Calculated net spin moment per atom and mean nearest-neighbour distance of single layers

This table holds 12 single layers. Its columns give the net spin moment per atom and mean nearest-neighbour distance. All values came from r2SCAN calculations in VASP 6.6.1.

\begin{tabular}{lrr}
\hline
crystal & net moment per atom (μB) & mean nearest-neighbour distance (Å) \\
\hline
MnI2 & 1.667 & 2.917 \\
Cr2Br3Cl3 & 0.750 & 2.414 \\
Cr2IBr3Cl2 & 0.750 & 2.460 \\
TiBr3 & 0.250 & 2.583 \\
MnF2 & 1.667 & 2.133 \\
MgFeI3Cl & 0.667 & 2.698 \\
MgFeBr3Cl & 0.667 & 2.569 \\
Mn2AsPS6 & 0.800 & 2.246 \\
Cr2I2Br3Cl & 0.750 & 2.513 \\
OsReO6 & 0.154 & 1.816 \\
V2SeS3 & 0.333 & 2.379 \\
ScFeCl6 & 0.625 & 2.405 \\
\hline
\end{tabular}

No clear pattern connected mean nearest-neighbour distance with net spin moment per atom among these crystals. The 3 crystals that contain manganese had a mean net spin moment per atom of 1.378 μB. The others averaged 0.550 μB.